Calculated change in volume per atom and maximum atomic spin moment of point defects in crystals that contain oxygen

For 6 point defects in crystals that contain oxygen, the change in volume per atom and maximum atomic spin moment were calculated with PBE+U using SIESTA. The results are collected in the following table.

```
crystal	crystal structure	defect	change in volume (%)	max. spin moment of an atom (μB)
Sr2HfTiO6	I4/m	8.33% N	1.02	0.71
SrTiO3	Cm	16.7% V, +0.75% biaxial strain in the (11-20) plane	-0.29	0.96
MgZnO2	R3m	Mn-doped, cell of 28 atoms	0.88	4.65
HfTi3O8	P2/m	12.5% Cl	10.11	0.91
TiO2	Fd-3m	Ga-doped, cell of 24 atoms	0.06	0.12
ZrTiPb2O6	I4mm	16.7% N	0.64	0.71
```

HfTi3O8 with 12.5% Cl shows the largest change in volume per atom, 10.11 %, whereas SrTiO3 with 16.7% V shows the smallest, −0.29 %. The maximum atomic spin moment and the change in volume per atom do not appear to be related in any clear way here.